This table gathers calculated values of the density, lattice parameter a and formation energy for 6 crystals of space group I4/mcm that contain silver. All of them come from SevenNet-0 calculations run in SevenNet.

\begin{tabular}{lrrr}
\hline
crystal & density (g/cm³) & a (Å) & formation energy (eV/atom) \\
\hline
CsAgF3 & 5.196 & 6.5795 & -1.846 \\
KAgF3 & 4.010 & 6.2053 & -1.832 \\
Th2Ag & 11.197 & 7.6508 & -0.077 \\
In2Ag & 7.929 & 6.9819 & -0.045 \\
Zn2Ag & 7.654 & 6.0477 & 0.032 \\
AgAu2 & 14.605 & 6.4715 & 0.131 \\
\hline
\end{tabular}

The two properties tend to move together: where the density is higher, the formation energy is usually higher too. The comparison between Th2Ag and Zn2Ag departs from this pattern, since Th2Ag has the higher density, 11.197 g/cm³ against 7.654 g/cm³, while its formation energy is lower, −0.077 eV/atom against 0.032 eV/atom. The highest formation energy in this set belongs to AgAu2 (0.131 eV/atom), and the lowest formation energy belongs to CsAgF3 (−1.846 eV/atom).